For 13 point defects in crystals that contain platinum, maximum shift of a host atom, outward shift of the neighbours, defect formation energy and gap between filled and empty levels were calculated with PBE using VASP 6.6.1. The results are listed below.

```
crystal     crystal structure                                                                 defect  max. shift of a host atom (Å)  mean outward shift of neighbours (Å)  defect formation energy (eV)  gap between filled and empty levels (eV)
ZrPtSi                   Pnma                                    Pt-on-Zr antisite, cell of 24 atoms                           0.08                                 -0.01                         2.557                                     0.000
PtS2                        –                                    Pt vacancy, sheet, cell of 35 atoms                           0.12                                  0.12                         5.024                                     0.133
HfPtSi                   Pnma                                           Si vacancy, cell of 23 atoms                           0.15                                 -0.07                         2.648                                     0.000
ZrHfPtS6                    –                                    Hf vacancy, sheet, cell of 35 atoms                           0.24                                 -0.11                         8.569                                     0.178
YPtBi            half-Heusler                                     Pt-on-Y antisite, cell of 24 atoms                           0.07                                 -0.07                         4.261                                     0.000
CaPtO3                   Cmcm                              O vacancy (4-fold site), cell of 29 atoms                           0.16                                 -0.06                         2.664                                     0.208
CsPt2Se3                 R-3m                             Pt vacancy (6-fold site), cell of 23 atoms                           0.91                                  0.19                         2.320                                     0.812
TiPtSi                  I-4m2  Si vacancy, −0.8% biaxial strain in the (001) plane, cell of 23 atoms                           0.06                                  0.06                         3.756                                     0.000
Ti2NiPtSi2             Pmc2_1                                    Ti-on-Pt antisite, cell of 24 atoms                           0.09                                  0.00                         1.787                                     0.000
ScPtSb           half-Heusler                                    Pt-on-Sc antisite, cell of 24 atoms                           0.05                                  0.05                         4.239                                     0.000
PtSe2                       –                             Se-on-Pt antisite, sheet, cell of 36 atoms                           0.15                                  0.14                         0.579                                     0.902
Hf2NiPtGe2              P-4m2                                    Ni-on-Pt antisite, cell of 24 atoms                           0.07                                 -0.07                         0.761                                     0.253
KPt2Se3                  R-3m                                           Se vacancy, cell of 23 atoms                           0.47                                 -0.15                         2.578                                     0.028
```

Outward shift of the neighbours is largest for the Pt vacancy in CsPt2Se3 (0.19 Å) and smallest for the Se vacancy in KPt2Se3 (-0.15 Å). In this table, defect formation energy and outward shift of the neighbours show no clear relation. Mean outward shift of the neighbours is -0.08 Å for the 3 crystals that contain hafnium and 0.03 Å for the rest. With almost equal defect formation energy (2.557 eV, 2.578 eV), the Pt-on-Zr antisite in ZrPtSi and the Se vacancy in KPt2Se3 still differ in outward shift of the neighbours, at -0.01 Å and -0.15 Å.

Only neutral defects are considered. The atoms involved are exchanged with the pure elements.